Results for substitution energy, distance to the site's neighbours and density of states near the Fermi level of boron-doped crystals that contain carbon

The table below lists the substitution energy, distance to the site's neighbours and density of states near the Fermi level of 7 boron-doped crystals that contain carbon. All values were calculated with LDA using VASP.

| crystal | crystal structure | defect | substitution energy (eV) | mean distance to neighbours (Å) | DOS within 0.4 eV of the Fermi level (states/eV per atom) |
|---|---|---|---|---|---|
| Ti2CN | R-3m | B-doped, cell of 28 atoms | 1.0 | 2.1469 | 0.30 |
| WMoC2 | P-3m1 | B-doped, cell of 36 atoms | 0.3 | 2.2208 | 0.34 |
| TiNb3Al2C2 | P3m1 | B-doped, cell of 32 atoms | 0.5 | 2.1850 | 0.35 |
| VC | rock salt | B-doped, cell of 32 atoms | 0.2 | 2.0974 | 0.53 |
| HfTaC2 | P4/mmm | B-doped, cell of 32 atoms | 0.3 | 2.2644 | 0.24 |
| TaNbCN | R3m | B-doped, cell of 28 atoms | 0.2 | 2.1786 | 0.32 |
| SiC | I4/mmm | B-doped, +2% biaxial strain in the (001) plane, cell of 32 atoms | 0.9 | 2.0657 | 0.17 |

The values of the distance to the site's neighbours extend from 2.0657 Å, obtained for B-doped SiC, up to 2.2644 Å, obtained for B-doped HfTaC2. No clear relation between the substitution energy and the distance to the site's neighbours can be discerned in this table.

Only neutral defects are considered, and the atoms added or removed are exchanged with the pure elements.